# Project table of palladium-doped crystals with substitution energy and density of states near the Fermi level

The table below lists the substitution energy and density of states near the Fermi level of 7 palladium-doped crystals, all calculated with PBE in VASP.

```
crystal    crystal structure                      defect  substitution energy (eV)  DOS within 0.4 eV of the Fermi level (states/eV per atom)
LuCu5                  F-43m  Pd-doped, cell of 24 atoms                    −1.071                                                      0.491
NiRuSi4               P4/mmm  Pd-doped, cell of 24 atoms                     0.069                                                      0.283
TaCo2            cubic Laves  Pd-doped, cell of 24 atoms                     0.580                                                      1.436
InAu                  P4/mmm  Pd-doped, cell of 32 atoms                    −0.423                                                      0.325
Co4RuSi10               Immm  Pd-doped, cell of 30 atoms                     0.572                                                      0.394
Au3Pt5                I4/mmm  Pd-doped, cell of 32 atoms                    −0.263                                                      0.983
Al4CoAg                 R-3m  Pd-doped, cell of 24 atoms                    −0.846                                                      0.463
```

The highest substitution energy belongs to Pd-doped TaCo2, with 0.580 eV, and the lowest substitution energy to Pd-doped LuCu5, with −1.071 eV. Do not look for a trend between the density of states near the Fermi level and the substitution energy here, because the table does not show one. We treat the defects as neutral, and the defect energies are given for exchange of atoms with the pure elements.